Crystals that contain selenium and their calculated band gaps

We calculated the band gaps of 6 crystals that contain selenium using LDA as implemented in CP2K, and the results are collected in the following table. The crystal structures used in these calculations had previously been relaxed at the r2SCAN level. The mean atomic mass is not a calculated result but follows directly from the chemical formula.

| crystal | structure | mean atomic mass (u) | band gap (eV) |
|---|---|---|---|
| InCuSeS | P1 | 72.3 | 0.000 |
| Cd3SeS2 | P-3m1 | 80.1 | 0.000 |
| Cu2AgSbSe4 | I-42m | 84.1 | 0.000 |
| Zn4TeSe2S | I-42m | 72.4 | 1.120 |
| In2Se3 | P6_1 | 93.3 | 0.903 |
| Zr3TiSe8 | Pmm2 | 79.4 | 0.310 |

Comparing the band gap with the mean atomic mass, we find no clear trend in this table.